The table lists 9 crystals that contain silicon together with their mean nearest-neighbour distance and density of states near the Fermi level, calculated with PBEsol in GPAW. The mean atomic mass is determined by the formula alone and requires no calculation.

<table>
<tr><th>crystal</th><th>structure</th><th>mean atomic mass (u)</th><th>mean nearest-neighbour distance (Å)</th><th>DOS within 0.2 eV of the Fermi level (states/eV per atom)</th></tr>
<tr><td>Si2Ge3C</td><td>Imm2</td><td>48</td><td>2.2066</td><td>0.1</td></tr>
<tr><td>SiGe5Sn2</td><td>P3m1</td><td>79</td><td>2.5178</td><td>0.1</td></tr>
<tr><td>Ni2RuSi6</td><td>Immm</td><td>43</td><td>2.3476</td><td>0.2</td></tr>
<tr><td>ZrTaSi2Ge2</td><td>C2</td><td>79</td><td>2.6273</td><td>0.3</td></tr>
<tr><td>CoPt3SiGe3</td><td>Pm</td><td>111</td><td>2.4051</td><td>0.3</td></tr>
<tr><td>NaIrSi3</td><td>I4mm</td><td>60</td><td>2.5098</td><td>0.4</td></tr>
<tr><td>HfTaSi4</td><td>Amm2</td><td>79</td><td>2.5420</td><td>0.4</td></tr>
<tr><td>CaPd2Si2</td><td>I4/mmm</td><td>62</td><td>2.5675</td><td>0.5</td></tr>
<tr><td>YZnSi</td><td>P-62m</td><td>61</td><td>2.6950</td><td>0.6</td></tr>
</table>

The mean nearest-neighbour distance ranges from 2.2066 Å for Si2Ge3C to 2.6950 Å for YZnSi. A higher density of states near the Fermi level goes, as a rule, with a larger mean nearest-neighbour distance. A counterexample is provided by CoPt3SiGe3 and SiGe5Sn2. The density of states near the Fermi level is 0.3 states/eV per atom for CoPt3SiGe3 and 0.1 states/eV per atom for SiGe5Sn2, so that of CoPt3SiGe3 is higher. The mean nearest-neighbour distance is 2.4051 Å for CoPt3SiGe3 and 2.5178 Å for SiGe5Sn2, so that of CoPt3SiGe3 is smaller.